**Sheets that contain cadmium, calculated ionisation energy, electron affinity and band gap**

Listed: ionisation energy, electron affinity and band gap of 7 sheets that contain cadmium. All values were calculated with PBEsol in Quantum ESPRESSO.

```
crystal     ionisation energy (eV)  electron affinity (eV)  band gap (eV)
CdGeI6                         6.1                     5.7          0.411
CdGeBr6                        6.9                     5.3          1.570
CdS                            5.2                     4.4          0.772
MnCdBr2Cl2                     6.2                     4.3          1.827
TiCdBrCl5                      7.5                     5.7          1.819
MnCdBr3Cl                      6.0                     4.3          1.693
CdGeCl6                        7.7                     5.0          2.688
```

Band gap: maximum for CdGeCl6 (2.688 eV), minimum for CdGeI6 (0.411 eV). The band gap and the ionisation energy tend to increase together. CdS and CdGeI6 run against this. CdS has the larger band gap (0.772 eV against 0.411 eV), but its ionisation energy, 5.2 eV, is lower than the 6.1 eV of CdGeI6.